Maximum atomic spin moment and Fermi velocity computed for crystals of the CsCl type

We calculated the maximum atomic spin moment and Fermi velocity of 6 crystals of the CsCl type with rSCAN, using GPAW. The results are listed below. Before the calculations, each structure was relaxed using PBE. The mean atomic mass was obtained from the formula and is not an output of the runs.

\begin{tabular}{lrrr}
\hline
crystal & mean atomic mass (u) & max. spin moment of an atom (μB) & mean Fermi velocity (×10⁵ m/s) \\
\hline
NiCu & 61.1 & 0.264 & 2.2 \\
FePd & 81.1 & 3.262 & 3.3 \\
FePt & 125.5 & 3.236 & 3.6 \\
TiCo & 53.4 & 1.338 & 4.2 \\
CoRh & 80.9 & 2.275 & 5.1 \\
HfCo & 118.7 & 1.377 & 5.6 \\
\hline
\end{tabular}

Compared pair by pair, the crystal whose maximum atomic spin moment is larger usually has the higher mean atomic mass too. FePd and FePt go against this tendency. FePd has the larger maximum atomic spin moment (3.262 μB against 3.236 μB), yet its mean atomic mass is lower: 81.1 u against 125.5 u.

FePd has the largest maximum atomic spin moment in the table, 3.262 μB, and NiCu has the smallest maximum atomic spin moment, 0.264 μB. With a maximum atomic spin moment of 3.262 μB for FePd and 3.236 μB for FePt, the two are close, yet their mean atomic masses differ: 81.1 u against 125.5 u.